**The mean nearest-neighbour distance and work function of films that contain copper**

For 19 films that contain copper I calculated the mean nearest-neighbour distance and work function with PBE, using VASP, and the following table sets out the results.

| crystal | crystal structure | film | mean nearest-neighbour distance (Å) | work function (eV) |
|---|---|---|---|---|
| CuS(001) | Cmcm | 13.7 Å | 2.2148 | 3.74 |
| CoNiCu(11-20) | P3m1 | 3.8 Å | 2.3712 | 4.41 |
| AlNiCu(11-20) | P3m1 | 6.7 Å | 2.4211 | 4.43 |
| Cu5W(10-10) | P6_322 | 3.9 Å | 2.4738 | 4.13 |
| NiCuAu(010) | – | 7 Å, Au at the surface | 2.4829 | 5.12 |
| Al2NiCu2Ag(110) | P4mm | 4.3 Å | 2.5015 | 4.63 |
| AlCuSn(110) | – | 8 Å, Sn at the surface | 2.5078 | 4.18 |
| Cu2Au(11-20) | CdI2 type | 7.0 Å | 2.5257 | 4.62 |
| ZnCu4(110) | I4/m | 12.3 Å | 2.5270 | 4.28 |
| NiCu2Sn(100) | Ama2 | 4.3 Å | 2.5494 | 4.49 |
| Cu2Pt(100) | C2/m | 7.9 Å | 2.5601 | 4.90 |
| InNiCu(11-20) | P3m1 | 6.5 Å | 2.5679 | 4.46 |
| Al3InCu2(110) | Fmm2 | 6.5 Å | 2.5718 | 4.36 |
| Cu3Sn(100) | Pmmn | 4.3 Å | 2.6133 | 4.42 |
| Al2Cu(100) | – | 13 Å, Cu at the surface | 2.6333 | 4.24 |
| Ga2Cu5Au3(110) | – | 10 Å, Ga at the surface | 2.6914 | 4.36 |
| CuSn4(110) | Ccce | 11.4 Å | 2.7007 | 4.14 |
| InCuTe2(010) | C2/m | 8.3 Å | 2.7290 | 4.75 |
| InCuAu(001) | Cmcm | 9.1 Å | 2.7522 | 4.46 |

At one end of the range in mean nearest-neighbour distance stands InCuAu(001) with 2.7522 Å, at the other CuS(001) with 2.2148 Å. Here mean nearest-neighbour distance and work function do not follow each other in any obvious way. The mean nearest-neighbour distance hardly separates Cu5W(10-10) from NiCuAu(010), at 2.4738 Å and 2.4829 Å, while the work function does, at 4.13 eV and 5.12 eV.